**Calculated mean nearest-neighbour distance and surface energy of films that contain oxygen**

This table gives calculated mean nearest-neighbour distance and surface energy for 12 films that contain oxygen. The method is SevenNet-0, and the program is SevenNet.

| crystal | crystal structure | film | mean nearest-neighbour distance (Å) | surface energy (J/m²) |
|---|---|---|---|---|
| Ga2O3(100) | C2/m | 17.9 Å | 1.8859 | 0.46 |
| Ca4Bi2O(100) | I4/mmm | 4.7 Å | 2.6537 | 0.51 |
| TiSiO4(010) | Pmn2_1 | 9.0 Å | 1.8029 | 0.55 |
| LaInO(100) | P4/nmm | 4.0 Å | 2.5380 | 0.63 |
| YO(001) | rock salt | 12.1 Å | 2.3498 | 0.69 |
| TiO2(010) | Pbcn | 10.9 Å | 1.8533 | 0.71 |
| La2SO2(11-20) | P-3m1 | 8.1 Å | 2.4292 | 0.80 |
| NaBiO3(11-20) | R-3 | 11.2 Å | 2.1537 | 0.81 |
| MgZn3O4(11-20) | R3m | 4.8 Å | 1.9126 | 1.01 |
| IrO2(100) | rutile | 11.4 Å | 1.9565 | 1.14 |
| BeO(10-10) | wurtzite | 9.3 Å | 1.5934 | 1.22 |
| Mg2ZnO3(001) | Immm | 18.1 Å | 2.0905 | 1.97 |

The surface energy does not follow the mean nearest-neighbour distance in any clear way within this set. Of all entries, Ca4Bi2O(100) shows the largest mean nearest-neighbour distance and BeO(10-10) the smallest mean nearest-neighbour distance.